The table below lists the formation energy, mean nearest-neighbour distance and density of 9 crystals of space group P3m1 that contain sulfur, all calculated with rSCAN in VASP.

\begin{tabular}{lrrr}
\hline
crystal & formation energy (eV/atom) & mean nearest-neighbour distance (Å) & density (g/cm³) \\
\hline
CdPbS2 & -0.589 & 2.615 & 5.326 \\
Hg3SeS2 & -0.216 & 2.585 & 7.549 \\
Cd3SeS2 & -0.769 & 2.561 & 5.018 \\
Zn2Hg2Te2SeS & -0.425 & 2.516 & 6.612 \\
Mg3SeS2 & -1.589 & 2.462 & 2.527 \\
ZnCdSeS & -0.806 & 2.415 & 4.985 \\
MgZnSeS & -1.214 & 2.406 & 3.677 \\
Zn3SeS2 & -0.927 & 2.348 & 4.574 \\
ReWMoS9 & 0.000 & 2.152 & 3.892 \\
\hline
\end{tabular}

For the mean nearest-neighbour distance, the extremes are CdPbS2 (2.615 Å) and ReWMoS9 (2.152 Å), the former being the largest and the latter the smallest. The mean nearest-neighbour distance and the density tend to rise together: a larger mean nearest-neighbour distance mostly goes with a higher density. The trend does not hold for Mg3SeS2 and Zn3SeS2. Although the mean nearest-neighbour distance of Mg3SeS2 is larger (2.462 Å against 2.348 Å), its density of 2.527 g/cm³ is lower than the 4.574 g/cm³ of Zn3SeS2. The series Zn3SeS2 2.348 Å, Cd3SeS2 2.561 Å, Hg3SeS2 2.585 Å replaces one element by the next one down its group, and the mean nearest-neighbour distance grows each time.

Bear in mind that such calculations say nothing about whether each of these crystals can be made. Some are known only on paper.